The density, volume per atom and formation energy of crystals of space group P-62m

Calculations with SevenNet-0 in SevenNet give the density, volume per atom and formation energy of the 15 crystals of space group P-62m listed in the table below. The mean atomic mass in the table is not a result of the calculations. It follows directly from the formula.

\begin{tabular}{lrrrr}
\hline
crystal & mean atomic mass (u) & density (g/cm³) & volume per atom (Å³) & formation energy (eV/atom) \\
\hline
V10Si3Pb3 & 76 & 8.0 & 15.687 & 0.12 \\
V10Si3Ge3 & 51 & 6.1 & 13.715 & -0.43 \\
GdMgGa & 84 & 6.0 & 23.286 & -0.50 \\
TiCoGe & 60 & 7.2 & 13.787 & -0.65 \\
MnPdAs & 79 & 8.1 & 16.074 & -0.26 \\
Mn2As & 62 & 7.6 & 13.537 & -0.19 \\
K2LiF6 & 22 & 2.5 & 14.587 & -1.74 \\
MoN & 55 & 8.2 & 11.107 & -0.21 \\
YMgGa & 61 & 4.4 & 22.806 & -0.51 \\
Hf5Cd & 167 & 12.6 & 22.106 & 0.02 \\
MgGaAu & 97 & 8.9 & 18.062 & -0.30 \\
V10Si3Sn3 & 59 & 6.5 & 15.187 & -0.17 \\
Ag4Te6CO & 102 & 6.6 & 25.548 & 0.21 \\
NbN & 53 & 7.5 & 11.763 & -0.88 \\
Ta2VN3 & 76 & 11.3 & 11.181 & -0.84 \\
\hline
\end{tabular}

On the whole, the mean atomic mass is higher where the volume per atom is larger. This is a tendency, not a strict law. Exceptions exist, and K2LiF6 and Ta2VN3 provide one. Although K2LiF6 has the larger volume per atom of the two, 14.587 Å³ against 11.181 Å³, its mean atomic mass of 22 u is lower than that of Ta2VN3, 76 u. Of all the crystals in the table, Ag4Te6CO has the largest volume per atom, 25.548 Å³, and MoN the smallest, 11.107 Å³.